**Crystals of space group R3m: density and density of states near the Fermi level**

Each row is one of 14 crystals of space group R3m. The columns give the density and density of states near the Fermi level. These are calculated values, obtained with rev-vdW-DF2 in VASP.

```json
[
  {"crystal": "Si3Ge2Sn2C3", "density (g/cm³)": 4.937, "DOS within 0.2 eV of the Fermi level (states/eV per atom)": 0.152},
  {"crystal": "GePbC2", "density (g/cm³)": 8.068, "DOS within 0.2 eV of the Fermi level (states/eV per atom)": 0.376},
  {"crystal": "AlSbAsP", "density (g/cm³)": 4.335, "DOS within 0.2 eV of the Fermi level (states/eV per atom)": 0.387},
  {"crystal": "V2TeSe2", "density (g/cm³)": 6.090, "DOS within 0.2 eV of the Fermi level (states/eV per atom)": 1.234},
  {"crystal": "ScAuIN", "density (g/cm³)": 8.378, "DOS within 0.2 eV of the Fermi level (states/eV per atom)": 0.037},
  {"crystal": "TiGeSnC", "density (g/cm³)": 5.425, "DOS within 0.2 eV of the Fermi level (states/eV per atom)": 0.630},
  {"crystal": "Ge2BiSbS5", "density (g/cm³)": 5.020, "DOS within 0.2 eV of the Fermi level (states/eV per atom)": 0.139},
  {"crystal": "GaB3As2N2", "density (g/cm³)": 5.075, "DOS within 0.2 eV of the Fermi level (states/eV per atom)": 0.028},
  {"crystal": "TaSi3SnC3", "density (g/cm³)": 6.520, "DOS within 0.2 eV of the Fermi level (states/eV per atom)": 0.422},
  {"crystal": "GaAuIN", "density (g/cm³)": 7.990, "DOS within 0.2 eV of the Fermi level (states/eV per atom)": 0.338},
  {"crystal": "VInGeC", "density (g/cm³)": 6.626, "DOS within 0.2 eV of the Fermi level (states/eV per atom)": 0.343},
  {"crystal": "GePb4C3", "density (g/cm³)": 8.821, "DOS within 0.2 eV of the Fermi level (states/eV per atom)": 0.224},
  {"crystal": "SnPbTe3", "density (g/cm³)": 7.183, "DOS within 0.2 eV of the Fermi level (states/eV per atom)": 0.541},
  {"crystal": "GaInGe2Te5", "density (g/cm³)": 6.271, "DOS within 0.2 eV of the Fermi level (states/eV per atom)": 0.297}
]
```

In this table, the density says little about the density of states near the Fermi level. Among these crystals, the density of GePb4C3 is highest, at 8.821 g/cm³. The density of AlSbAsP is lowest, at 4.335 g/cm³. Of the crystals listed, 3 contain lead. On average their density is 8.024 g/cm³. The other crystals average 6.061 g/cm³.